**Crystals of space group P-6m2: formation energy, minimum optical phonon frequency and lattice parameter a**

So what's in the table: 6 crystals of space group P-6m2, with formation energy, minimum optical phonon frequency and lattice parameter a for each, worked out using r2SCAN+D3(BJ) in GPAW.

| crystal | formation energy (eV/atom) | min. optical phonon at Γ (cm⁻¹) | a (Å) |
|---|---|---|---|
| WMoS4 | -1.0424 | 29.5 | 3.1691 |
| Al2SeS | -0.9290 | 24.2 | 3.6534 |
| Ga2SeS | -0.7511 | 20.3 | 3.6744 |
| GaInS2 | -0.7754 | 19.9 | 3.7212 |
| In2SeS | -0.7122 | 19.6 | 3.9380 |
| GaSe | -0.6876 | 18.8 | 3.7586 |

Crystals with a higher minimum optical phonon frequency mostly have a smaller lattice parameter a. In2SeS and GaSe don't follow the trend. The minimum optical phonon frequency of In2SeS is 19.6 cm⁻¹, that of GaSe 18.8 cm⁻¹, yet In2SeS has the larger lattice parameter a: 3.9380 Å against 3.7586 Å. The highest minimum optical phonon frequency in the table belongs to WMoS4, at 29.5 cm⁻¹, and the lowest to GaSe, at 18.8 cm⁻¹.